## Poisson's ratio and Young's modulus computed for crystals of space group P-6m2

We calculate the Poisson's ratio and Young's modulus of 14 crystals of space group P-6m2 with MACE-MPA-0 in MACE 0.3.16, and the following table reports the results.

| crystal | Poisson's ratio | Young's modulus (GPa) |
|---|---|---|
| Y4P2Se3 | 0.3711 | 43 |
| AlInP2 | 0.3387 | 68 |
| Mn4Bi3As | 0.3050 | 70 |
| TaNbP2 | 0.2542 | 275 |
| Al6SiGe | 0.4287 | 28 |
| InAu6Sn | 0.4520 | 27 |
| Hf6AlSiC4 | 0.2316 | 302 |
| AgAu2Sn3 | 0.4071 | 35 |
| Ni3Ag3Sn2 | 0.3589 | 85 |
| La2GaInNi8 | 0.3277 | 125 |
| Nb2W3C2N3 | 0.3440 | 304 |
| Ga2CuAuO4 | 0.3393 | 122 |
| AlCo2Cu | 0.3089 | 167 |
| AlGaIn2Se6 | 0.3908 | 38 |

The table shows a general tendency for the Young's modulus to drop as the Poisson's ratio grows. One exception concerns Nb2W3C2N3 and Mn4Bi3As: Nb2W3C2N3 has the higher Poisson's ratio, 0.3440 compared with 0.3050, but its Young's modulus, 304 GPa, is higher than the 70 GPa of Mn4Bi3As. A near match in Poisson's ratio between AlInP2 (0.3387) and Nb2W3C2N3 (0.3440) does not carry over to the Young's modulus, which is 68 GPa for the one and 304 GPa for the other.